## Crystals of space group Cm and their calculated Young's modulus, Poisson's ratio and Debye temperature

The table lists the Young's modulus, Poisson's ratio and Debye temperature of 16 crystals of space group Cm, calculated with PET-OMat-S+D3(BJ) in UPET 0.3.1.

| crystal | Young's modulus (GPa) | Poisson's ratio | elastic Debye temperature (K) |
|---|---|---|---|
| Al5Ga3Sb8 | 72.6 | 0.2640 | 265.96 |
| Al4GaSb4As | 78.0 | 0.2699 | 288.20 |
| Al3GaIn2N6 | 227.6 | 0.2724 | 593.27 |
| AlGa2In2AsP4 | 98.2 | 0.2728 | 348.28 |
| AlGa3In2N6 | 216.4 | 0.2732 | 534.55 |
| Al4GaInSb2As4 | 82.9 | 0.2762 | 301.60 |
| AlGaInAs3 | 82.8 | 0.2832 | 292.52 |
| AlGaIn4As3P3 | 80.0 | 0.2884 | 287.89 |
| CsKSe3 | 19.2 | 0.2908 | 139.64 |
| TaNb2Sb3 | 165.9 | 0.3033 | 309.19 |
| Na4Se5S | 30.2 | 0.3170 | 205.28 |
| ZnAlCuSe3 | 71.4 | 0.3242 | 277.66 |
| Mg3Zn3Te2Se4 | 47.1 | 0.3421 | 223.83 |
| Ti3VO8 | 156.3 | 0.3514 | 576.69 |
| Mg4Te3S | 32.7 | 0.3635 | 198.45 |
| Cd5HgTe3Se3 | 31.7 | 0.3753 | 146.79 |

The table shows a tendency for Young's modulus and Debye temperature to increase together: where the Young's modulus is higher, the Debye temperature is mostly higher. The tendency does not hold for Al5Ga3Sb8 and ZnAlCuSe3. Although Al5Ga3Sb8 has a higher Young's modulus (72.6 GPa, against 71.4 GPa for ZnAlCuSe3), its Debye temperature of 265.96 K is lower than the 277.66 K of ZnAlCuSe3. Among the crystals listed, Al3GaIn2N6 has the highest Debye temperature (593.27 K) and CsKSe3 the lowest (139.64 K).

It should be borne in mind that such calculations do not show whether every crystal listed can be synthesised. Some are known only as computed structures.